**Exercise: minimum direct gap, effective hole mass and effective electron mass for a set of crystals of space group Cm**

The minimum direct gap, effective hole mass and effective electron mass of 12 crystals of space group Cm appear in the table that follows. They come from calculations with SCAN, carried out in VASP 6.6.1. The crystal structures had been relaxed beforehand with PBEsol. Unlike the other columns, the mean atomic mass needs no calculation beyond the formula itself.

```
crystal,minimum direct gap (eV),hole mass (mₑ),mean atomic mass (u),electron mass (mₑ)
GaInAsP,0.419,0.113,72.6,0.05
Al2GaIn2Sb5,0.503,0.079,96.2,0.03
ScIn3B2N6,0.707,0.360,41.3,0.21
Al6PN5,1.128,0.385,21.9,0.28
MgZnCdO3,1.249,0.675,41.7,0.22
AlGa3In2N6,1.262,0.468,45.8,0.15
AlGaSe3,1.293,0.775,66.7,0.17
ScAl2In3N6,1.725,1.171,44.0,0.22
Al2BAsN4,1.983,1.021,24.5,1.13
MgZn3Se4,2.058,0.388,67.0,0.14
LuAlGa2O6,3.770,0.965,43.7,0.35
AlGaO3,4.003,3.687,28.9,0.33
```

At one end of the range of minimum direct gaps stands AlGaO3, with 4.003 eV. At the other end is GaInAsP, with 0.419 eV. The minimum direct gap and the effective hole mass broadly rise together: the crystals with a larger minimum direct gap are, for the most part, those with a larger effective hole mass. Compare MgZn3Se4 with AlGaSe3. The minimum direct gap of MgZn3Se4 is larger (2.058 eV against 1.293 eV), while its effective hole mass is smaller (0.388 mₑ against 0.775 mₑ). Comparing LuAlGa2O6 with ScAl2In3N6 gives another exception. Although LuAlGa2O6 has the larger minimum direct gap, at 3.770 eV against 1.725 eV, its effective hole mass of 0.965 mₑ is smaller than the 1.171 mₑ found for ScAl2In3N6. If we group together the 3 crystals that contain oxygen, their minimum direct gaps average 3.007 eV. The other crystals average 1.231 eV.